## Crystals of space group Cmc2_1: band gaps

Calculations with rSCAN in GPAW give the band gaps for the 10 crystals of space group Cmc2_1 in the table below. Before these calculations, the structures were relaxed with a different method, PBEsol. Unlike the other columns, the mean atomic mass needs no calculation of this kind, since the formula alone fixes it.

| crystal | mean atomic mass (u) | band gap (eV) |
|---|---|---|
| LiSi2N3 | 18 | 5.77 |
| CsRbSe3 | 91 | 0.84 |
| NaSi2N3 | 20 | 4.92 |
| Cs2Se3 | 101 | 0.95 |
| SiSn2C3 | 50 | 2.61 |
| Rb2Se3 | 82 | 0.89 |
| Zn3Se2S | 64 | 2.25 |
| Zr3N2O3 | 44 | 3.22 |
| Na2SiO3 | 20 | 4.54 |
| Ga2BAs3 | 63 | 1.07 |

Of all the crystals in the table, LiSi2N3 has the largest band gap, 5.77 eV, and CsRbSe3 the smallest, 0.84 eV. On the whole, the band gap is smaller where the mean atomic mass is higher, although this is a tendency and not a strict rule. Cs2Se3 and CsRbSe3 go against this. Although Cs2Se3 has the higher mean atomic mass of the two (101 u and 91 u), its band gap of 0.95 eV is larger than the 0.84 eV of CsRbSe3.